Computed maximum atomic spin moment and band gap on the k-point mesh in crystals of space group P6_3/mmc

For 12 crystals of space group P6_3/mmc, the maximum atomic spin moment and band gap on the k-point mesh were calculated with r2SCAN, using VASP 6.6.1. The values are collected below. All structures used here come from an earlier relaxation with PBE+U. A gap below 0.1 eV counts as zero.

```
crystal     max. spin moment of an atom (μB)  gap on the k-point mesh (eV)
Mn5InO7                                 4.46                          0.00
Rb3Ni2F9                                1.01                          0.00
BaSrCr2O6                               1.97                          0.00
Ba3CoIr2O9                              2.81                          0.00
Mn4AlGaO7                               4.43                          0.00
Ni2CuAgO4                               1.16                          0.00
Cs3Ni2F9                                1.01                          0.11
Rb3FeCo2F9                              3.77                          0.17
Mn2GaBiO5                               4.50                          0.56
Cs2KCo3F9                               2.80                          1.51
Ba3SrV2O9                               0.00                          2.05
Rb3Fe2F9                                4.24                          2.80
```

There is no clear connection here between the maximum atomic spin moment and the band gap on the k-point mesh.